The maximum atomic spin moments of 8 crystals that contain oxygen are tabulated below. I obtained them from calculations with SCAN, carried out in VASP. Before these calculations, all structures had been relaxed with PBE. Unlike the calculated columns, the mean atomic mass needs nothing beyond the formula.

```
crystal	structure	max. spin moment of an atom (μB)	mean atomic mass (u)
BiFeO3	R3c	4.177	63
Ba2NbRuO6	P4/mmm	0.001	56
BaSr2Ru3O9	P4/mmm	1.416	51
NbV2IrO8	C2/m	1.153	43
KGdCr2O6	P4/mmm	6.842	40
MnZnO2	Pmc2_1	4.472	38
Ti2NbVO8	C2/m	1.711	31
Ti3NbO8	C2/m	0.256	30
```

I find the largest maximum atomic spin moment for KGdCr2O6, 6.842 μB, and the smallest maximum atomic spin moment for Ba2NbRuO6, 0.001 μB. I see no clear relation between maximum atomic spin moment and mean atomic mass in this table. Taking only the 4 crystals that contain niobium, I get a mean maximum atomic spin moment of 0.780 μB, compared with 4.227 μB for all other entries.